We calculated the defect formation energy and density of states near the Fermi level of 8 point defects in crystals that contain ruthenium with PBE, using VASP, and collect the values below.

| crystal | crystal structure | defect | defect formation energy (eV) | DOS within 0.4 eV of the Fermi level (states/eV per atom) |
|---|---|---|---|---|
| RuWN2 | P3m1 | N interstitial, cell of 33 atoms | 4.9 | 0.50 |
| LuRu2Si2 | I4/mmm | Ru-on-Lu antisite, cell of 25 atoms | 4.1 | 0.52 |
| IrRuMo2O8 | Cmmm | O vacancy (next to 1 Ir, 1 Mo and 1 Ru), cell of 23 atoms | 3.3 | 0.47 |
| RhRu | R-3m | O interstitial, cell of 33 atoms | 1.5 | 1.16 |
| ZrNiRuSi2 | I-4m2 | Ru vacancy, cell of 24 atoms | 1.3 | 0.50 |
| MgRuN2 | R3m | N vacancy (next to 1 Mg and 3 Ru), cell of 27 atoms | 0.3 | 0.50 |
| AlGa5Ru6 | Pmmm | Al-on-Ga antisite (site 1 of 3), cell of 24 atoms | -0.8 | 0.79 |
| Al4CuRu | P4/mmm | Ru-on-Cu antisite, cell of 24 atoms | -1.5 | 0.35 |

We find no clear link between the density of states near the Fermi level and the defect formation energy for this set of crystals. Of all entries, the O interstitial in RhRu has the highest density of states near the Fermi level, 1.16 states/eV per atom, and the Ru-on-Cu antisite in Al4CuRu the lowest, 0.35 states/eV per atom. The pure elements serve as the source and sink of atoms for the defect energies, and the defects carry no charge.